The 15 crystals of space group P-6m2 in this table are compared by Debye temperature and mean nearest-neighbour distance. The calculations used MACE-MPA-0 and were run in MACE 0.3.16. Whether every crystal listed here can actually be made is not settled by such calculations, and some are known only on paper.

```
crystal       elastic Debye temperature (K)  mean nearest-neighbour distance (Å)
Y2Fe2Ni6CuPt                            377                               2.5127
Zr6AlSiC4                               589                               2.4045
Zr2TaNbN4                               599                               2.2325
YGaIn2O6                                395                               2.1056
InNiSn2                                 181                               2.7094
NiAgRu6                                 429                               2.6599
MnBC                                    785                               1.8703
Ni6WMo                                  414                               2.5618
LuZrHf2                                 224                               3.1779
Co2CuRu                                 435                               2.5532
Th2Au3Pd                                129                               2.9234
Sc2InCuO4                               453                               2.0317
AlGaAg2O4                               448                               2.0225
Cu3Ag3Sn2                               204                               2.8115
TiCo4Ge                                 358                               2.3920
```

LuZrHf2 has the largest mean nearest-neighbour distance in the table (3.1779 Å). The smallest mean nearest-neighbour distance is found for MnBC (1.8703 Å). As a rule, a higher Debye temperature goes with a smaller mean nearest-neighbour distance, though not in every case. NiAgRu6 and TiCo4Ge run against this tendency. Although the Debye temperature of NiAgRu6 is higher, 429 K as against 358 K, its mean nearest-neighbour distance (2.6599 Å) is larger than that of TiCo4Ge (2.3920 Å).